Calculation of density and minimum direct gap for crystals of space group P6_3/mmc

The table lists the density and minimum direct gap of 8 crystals of space group P6_3/mmc, as calculated with optB88-vdW in VASP.

| crystal | density (g/cm³) | minimum direct gap (eV) |
|---|---|---|
| LaN | 5.91 | 0.46 |
| MoTe2 | 7.41 | 0.97 |
| YN | 4.99 | 1.02 |
| MoS2 | 4.84 | 1.61 |
| ScTlS2 | 5.61 | 1.65 |
| AlCuO2 | 5.01 | 2.71 |
| BN | 2.29 | 3.61 |
| YAlO3 | 4.58 | 4.05 |

A tendency is seen for the minimum direct gap to fall as the density rises: a higher density mostly goes with a smaller minimum direct gap. One exception is given by ScTlS2, whose density (5.61 g/cm³) is higher than that of YN (4.99 g/cm³) while its minimum direct gap (1.65 eV) is larger than that of YN (1.02 eV). The highest density in the table is found for MoTe2 (7.41 g/cm³), the lowest for BN (2.29 g/cm³).